### Calculated density of states near the Fermi level and work function of films with (11-20) faces

The following 12 films with (11-20) faces are listed with their density of states near the Fermi level and work function, as calculated with PBE in the program CP2K. All structures used here had previously been relaxed with LDA.

```
crystal	crystal structure	film	DOS within 0.2 eV of the Fermi level (states/eV per atom)	work function (eV)
La2NiSi3(11-20)	P-6m2	6.0 Å	0.90	3.447
VMoN2(11-20)	P6_3/mmc	4.2 Å	0.75	3.874
TiTaNbC3(11-20)	P3m1	4.6 Å	0.58	3.937
TaNbC2(11-20)	P-6m2	9.0 Å	0.54	3.948
HfMoCN(11-20)	P3m1	7.4 Å	0.53	3.883
HfTaN2(11-20)	P-6m2	7.5 Å	0.52	4.060
NbW2CN2(11-20)	P-6m2	5.8 Å	0.49	4.484
RuWN2(11-20)	P3m1	4.2 Å	0.45	3.933
CrCuSe2(11-20)	R3m	3.6 Å	0.41	4.633
HfTiC2(11-20)	R-3m	9.4 Å	0.34	3.579
Al6NiRu(11-20)	P-6m2	8.4 Å	0.34	4.622
Hf3TiC4(11-20)	R-3m	6.4 Å	0.23	3.263
```

Among these crystals, the density of states near the Fermi level is highest for La2NiSi3(11-20) and lowest for Hf3TiC4(11-20), at 0.90 states/eV per atom and 0.23 states/eV per atom respectively. Knowing the density of states near the Fermi level of a crystal in this table says little about its work function.